This entry collects defect formation energy, outward shift of the neighbours and maximum shift of a host atom for 10 point defects in crystals that contain silicon. None of the values is measured: I calculated all of them in UPET with PET-OMat-S.

| crystal | crystal structure | defect | defect formation energy (eV) | mean outward shift of neighbours (Å) | max. shift of a host atom (Å) |
|---|---|---|---|---|---|
| ZnCdSiO4 | I2_12_12_1 | Si-on-Cd antisite, cell of 28 atoms | 1.032 | -0.36 | 0.578 |
| Si14GePb | P-42m | Si vacancy (site 3 of 5), cell of 31 atoms | 2.719 | -0.31 | 0.545 |
| TiIrSi2 | Pmc2_1 | Si vacancy (next to 4 Ir, 2 Si and 3 Ti), cell of 31 atoms | 0.279 | -0.07 | 0.426 |
| SiC | wurtzite | C-on-Si antisite, −0.75% biaxial strain in the (0001) plane, cell of 48 atoms | 3.547 | -0.22 | 0.225 |
| ZrSi5C6 | R3 | C vacancy (site 4 of 4), cell of 23 atoms | 2.826 | 0.17 | 0.182 |
| W4Si5Ge3 | Amm2 | Si-on-W antisite (next to 2 Ge and 8 Si), cell of 24 atoms | 4.170 | 0.04 | 0.169 |
| LaRu2Si2 | I4/mmm | Ru vacancy, cell of 24 atoms | 2.498 | -0.08 | 0.107 |
| NiIrSi2 | Pmm2 | Ir vacancy, cell of 31 atoms | 2.105 | -0.06 | 0.094 |
| Si5GeN8 | F-43m | Ge-on-Si antisite (6-fold site), cell of 28 atoms | 2.858 | 0.07 | 0.079 |
| NbWSi4 | Cmmm | Nb-on-W antisite, cell of 36 atoms | -0.224 | 0.03 | 0.034 |

A larger maximum shift of a host atom mostly goes with a smaller outward shift of the neighbours in this table. The C vacancy in ZrSi5C6 has a larger maximum shift of a host atom than the Ir vacancy in NiIrSi2 (0.182 Å against 0.094 Å), yet its outward shift of the neighbours is larger: 0.17 Å against -0.06 Å. I find the largest outward shift of the neighbours for the C vacancy in ZrSi5C6 and the smallest for the Si-on-Cd antisite in ZnCdSiO4, at 0.17 Å and -0.36 Å respectively. All defects here are neutral. Their energies refer to atoms exchanged with the pure elements.